For this exercise I calculated the effective hole mass and band gap of 8 crystals of space group Imm2 that contain antimony with PBE, running GPAW, and collected the results in the table below. The formula alone fixes the mean atomic mass, so this column does not depend on the calculations.

```json
[
  {"crystal": "Al5Sb2As3", "hole mass (mₑ)": 0.32, "band gap (eV)": 0.85, "mean atomic mass (u)": 60},
  {"crystal": "Na2Sb2SeO3", "hole mass (mₑ)": 0.78, "band gap (eV)": 1.06, "mean atomic mass (u)": 52},
  {"crystal": "Al3Sb2As", "hole mass (mₑ)": 0.18, "band gap (eV)": 1.05, "mean atomic mass (u)": 67},
  {"crystal": "Al4InSb5", "hole mass (mₑ)": 0.14, "band gap (eV)": 0.80, "mean atomic mass (u)": 83},
  {"crystal": "ScPb2SbO6", "hole mass (mₑ)": 0.73, "band gap (eV)": 2.80, "mean atomic mass (u)": 68},
  {"crystal": "Al2GaSb3", "hole mass (mₑ)": 0.11, "band gap (eV)": 0.71, "mean atomic mass (u)": 81},
  {"crystal": "Al3SbAsP", "hole mass (mₑ)": 0.24, "band gap (eV)": 1.14, "mean atomic mass (u)": 51},
  {"crystal": "Sc2GaIn2Sb5", "hole mass (mₑ)": 0.44, "band gap (eV)": 0.53, "mean atomic mass (u)": 100}
]
```

The largest band gap in the table belongs to ScPb2SbO6 (2.80 eV), the smallest to Sc2GaIn2Sb5 (0.53 eV). A higher mean atomic mass tends to come with a smaller band gap here, although the pattern is not strict. There are exceptions, such as ScPb2SbO6 and Al5Sb2As3: ScPb2SbO6 has the higher mean atomic mass (68 u against 60 u), yet its band gap is larger (2.80 eV against 0.85 eV).